## Densities of states near the Fermi level of crystals of space group Pmmm

What follows is a table of densities of states near the Fermi level for 10 crystals of space group Pmmm, computed with WC in SIESTA. The crystal structures had been relaxed with PBE before these calculations. The column for mean atomic mass doesn't depend on the calculations at all, only on the formula.

| crystal | DOS within 0.2 eV of the Fermi level (states/eV per atom) | mean atomic mass (u) |
|---|---|---|
| Ti3VSi4 | 0.6 | 38.36 |
| LiLaMgP2 | 0.3 | 46.42 |
| LiLaGeP2 | 0.3 | 56.09 |
| LiLaPbP2 | 0.3 | 83.00 |
| Ti2NbRu4Mo | 0.9 | 86.11 |
| FeCoNiRe | 1.4 | 89.92 |
| FeNi2Pt | 1.0 | 92.08 |
| CoNi2Pt | 1.2 | 92.85 |
| FeNiPdPt | 0.8 | 104.01 |
| Co2PdPt | 1.3 | 104.84 |

If you take the 3 crystals that contain lanthanum, their density of states near the Fermi level averages 0.3 states/eV per atom, while the rest come to 1.0 states/eV per atom. By and large, the mean atomic mass is higher for crystals whose density of states near the Fermi level is higher. An exception shows up with FeCoNiRe, whose density of states near the Fermi level of 1.4 states/eV per atom is higher than that of FeNiPdPt (0.8 states/eV per atom). Its mean atomic mass, 89.92 u, is nonetheless lower than the 104.01 u of FeNiPdPt.